# A comparison of mean nearest-neighbour distance and effective hole mass for crystals that contain tantalum

For this report, the mean nearest-neighbour distance and effective hole mass of 13 crystals that contain tantalum were calculated with PBE using VASP, and the results are collected in the following table. Unlike the other columns, the mean atomic mass was not calculated but taken from the formula of each crystal.

| crystal | structure | mean nearest-neighbour distance (Å) | hole mass (mₑ) | mean atomic mass (u) |
|---|---|---|---|---|
| Li4TaNb3O12 | R3 | 1.9321 | 2.048 | 33.97 |
| YTi2TaO8 | I-4m2 | 1.8741 | 3.958 | 41.13 |
| K3TaNb2O9 | P4mm | 2.1118 | 1.775 | 41.87 |
| Li3TaTe4O12 | P1 | 1.9132 | 2.622 | 45.21 |
| TaVS5 | Pmn2_1 | 2.1975 | 1.143 | 56.03 |
| NaLiTa2S6 | R3 | 2.3967 | 1.019 | 58.42 |
| LuScTa2O8 | Cm | 1.9632 | 8.710 | 59.15 |
| Ba2ScTaO6 | Fm-3m | 2.2143 | 1.327 | 59.66 |
| NaTaS3 | R3c | 2.4129 | 0.924 | 60.02 |
| TaNbS5 | Pmn2_1 | 2.2664 | 0.967 | 62.02 |
| LaTaO4 | P-4m2 | 2.1667 | 8.544 | 63.98 |
| Lu6TaNbO14 | C2/m | 2.0684 | 2.165 | 70.35 |
| LuTaPb2O6 | R3 | 2.1189 | 1.119 | 86.63 |

The effective hole mass ranges from 0.924 mₑ for NaTaS3, which has the smallest effective hole mass, up to 8.710 mₑ for LuScTa2O8, which has the largest effective hole mass. Crystals with a larger effective hole mass tend to have a smaller mean nearest-neighbour distance, although this is a general tendency and not a strict rule. An example that breaks the trend is LaTaO4, whose effective hole mass of 8.544 mₑ is larger than the 2.048 mₑ of Li4TaNb3O12, but whose mean nearest-neighbour distance of 2.1667 Å is larger than the 1.9321 Å of Li4TaNb3O12. The crystals LuScTa2O8 and YTi2TaO8 break the pattern as well, since LuScTa2O8 combines the larger effective hole mass of the two (8.710 mₑ vs. 3.958 mₑ) with a larger mean nearest-neighbour distance (1.9632 Å vs. 1.8741 Å). Among the 4 crystals that contain sulfur, the effective hole mass averages 1.013 mₑ, whereas the other crystals average 3.585 mₑ.